**Computed values for crystals that contain aluminium: longitudinal speed of sound, transverse speed of sound and Poisson's ratio**

The table summarizes PBEsol results from the unnamed code for the longitudinal speed of sound, transverse speed of sound and Poisson's ratio of 17 crystals that contain aluminium. Unlike the other columns, the mean atomic mass comes from the formula alone rather than from the calculations.

```
crystal        structure  longitudinal speed of sound (km/s)  transverse speed of sound (km/s)  mean atomic mass (u)  Poisson's ratio
Al5GaP3N3           P3m1                                 7.8                               4.3                    28           0.2886
AlGa3PN3              Cm                                 7.2                               4.1                    39           0.2691
AlCuMo              Imma                                 6.7                               3.8                    62           0.2576
NbAl5Rh4          P4/mmm                                 6.6                               3.6                    64           0.2774
Al2NiRh           P4/mmm                                 6.5                               3.5                    54           0.3052
Ti2Al2RhIrRu2       I4mm                                 6.3                               3.4                    81           0.2893
Al3GaIn2P6            Cm                                 6.1                               3.4                    47           0.2777
AlIn2Fe3Co6         Immm                                 5.8                               3.0                    65           0.3169
ZrAlCu2          Heusler                                 5.5                               2.7                    61           0.3370
Al3Ga2As5            R3m                                 5.4                               3.1                    60           0.2587
Zn2AlAgSO3            Cm                                 5.3                               2.3                    43           0.3843
AlCu2W            P4/mmm                                 5.3                               2.8                    84           0.3019
Ti2Al3Ag3             Pm                                 5.3                               2.7                    63           0.3279
AlCuPt              P3m1                                 4.7                               2.3                    95           0.3436
AlCd2Cu5          I4/mmm                                 4.6                               2.3                    71           0.3423
AlGaIn2As4            Cm                                 4.6                               2.5                    78           0.2764
Al2Au          CdI2 type                                 4.4                               2.3                    84           0.3070
```

At one end of the range sits Zn2AlAgSO3, with a Poisson's ratio of 0.3843. At the other end is AlCuMo, with 0.2576. Looking down the table, the crystals with a higher Poisson's ratio mostly show a lower transverse speed of sound. Still, there are departures from the trend, such as Al2NiRh and AlGaIn2As4. Here Al2NiRh has the higher Poisson's ratio, at 0.3052 against 0.2764, while its transverse speed of sound is higher, at 3.5 km/s against 2.5 km/s. On average, the Poisson's ratio comes to 0.2741 for the 5 crystals that contain gallium and to 0.3159 for the others.